### Table of volume per atom and elastic constant C12 for elemental crystals

For 9 elemental crystals I calculated the volume per atom and elastic constant C12 with SevenNet-0, using SevenNet 0.13.0, and collected the results below.

| crystal | volume per atom (Å³) | C12 (GPa) |
|---|---|---|
| Na (bcc) | 37.171 | 6.4 |
| Bi (Pm-3m) | 35.267 | 9.4 |
| In (fcc) | 27.659 | 29.4 |
| Sc (bcc) | 24.828 | 43.3 |
| Sb (bcc) | 27.094 | 47.6 |
| Bi (bcc) | 31.791 | 52.5 |
| Ti (fcc) | 17.399 | 99.1 |
| Au (I4/mmm) | 18.385 | 124.9 |
| Rh (fcc) | 14.256 | 228.9 |

The volume per atom runs from 14.256 Å³ for Rh up to 37.171 Å³ for Na. On the whole, elastic constant C12 goes down as volume per atom goes up: where the volume per atom is larger, the elastic constant C12 tends to be lower. This does not hold for Bi (bcc) and Sc, though: the volume per atom of Bi (bcc) is larger (31.791 Å³ compared with 24.828 Å³), yet its elastic constant C12 is higher than that of Sc (52.5 GPa compared with 43.3 GPa).